### Volume per atom, net spin moment per atom and band gap on the k-point mesh of crystals of three elements

The following 10 crystals of three elements are listed with their volume per atom, net spin moment per atom and band gap on the k-point mesh, as calculated in VASP with PBE+U. A gap below 0.1 eV counts as zero.

| crystal | structure | volume per atom (Å³) | net moment per atom (μB) | gap on the k-point mesh (eV) |
|---|---|---|---|---|
| Cr4Sb2O11 | C2/m | 11.8 | 0.471 | 0.0 |
| GdNb3O9 | C2/m | 12.2 | 0.538 | 1.7 |
| Ni2PO5 | I4_1/amd | 10.8 | 0.375 | 0.0 |
| Gd3MgNi14 | R3m | 13.9 | 0.986 | 0.0 |
| Gd4Zn3Si5 | P-6m2 | 20.0 | 2.402 | 0.0 |
| Mn2FeF9 | C2/c | 15.8 | 1.083 | 1.7 |
| KFe11O17 | R3m | 13.0 | 0.172 | 2.0 |
| Tl2NiO4 | Pnma | 15.3 | 0.000 | 0.0 |
| EuVSi3 | P6_3/mmc | 17.8 | 0.000 | 0.0 |
| EuCo9Sn2 | I4_1/amd | 14.4 | 0.368 | 0.0 |

The largest volume per atom belongs to Gd4Zn3Si5, at 20.0 Å³. The smallest belongs to Ni2PO5, at 10.8 Å³. The data show no clear dependence of volume per atom on band gap on the k-point mesh.